### Results for zinc-doped crystals: distance to the site's neighbours, substitution energy and change in volume per atom

This section reports distance to the site's neighbours, substitution energy and change in volume per atom of 8 zinc-doped crystals, computed with SevenNet-l3i5 in SevenNet.

| crystal | crystal structure | defect | mean distance to neighbours (Å) | substitution energy (eV) | change in volume (%) |
|---|---|---|---|---|---|
| HfFe2 | cubic Laves | Zn-doped, cell of 24 atoms | 2.51 | 0.453 | 0.464 |
| Al3Cu2 | P-3m1 | Zn-doped, cell of 30 atoms | 2.70 | 0.770 | 1.281 |
| MgNi4S8 | R-3m | Zn-doped, cell of 26 atoms | 2.44 | −0.506 | 3.221 |
| CaLiP | P-62m | Zn-doped, cell of 27 atoms | 2.98 | 0.565 | −0.389 |
| HfTaAlC | P-3m1 | Zn-doped, cell of 32 atoms | 3.08 | 0.598 | −0.243 |
| Cu4O3 | I4_1/amd | Zn-doped, cell of 28 atoms | 2.03 | −1.152 | 1.010 |
| AlNiAg | I4mm | Zn-doped, cell of 27 atoms | 2.67 | 0.560 | 1.082 |
| SrPdPtAs2 | Cmme | Zn-doped, cell of 30 atoms | 2.61 | 0.904 | 0.334 |

The substitution energy and the distance to the site's neighbours broadly rise together: a higher substitution energy usually comes with a larger distance to the site's neighbours. The tendency does not hold for Zn-doped SrPdPtAs2 compared with Zn-doped CaLiP. With a higher substitution energy (0.904 eV, against 0.565 eV for Zn-doped CaLiP), Zn-doped SrPdPtAs2 has a smaller distance to the site's neighbours, 2.61 Å against 2.98 Å. The distance to the site's neighbours ranges from 2.03 Å for Zn-doped Cu4O3 to 3.08 Å for Zn-doped HfTaAlC.

All defects are treated as neutral, with energies for atoms exchanged with the pure elements.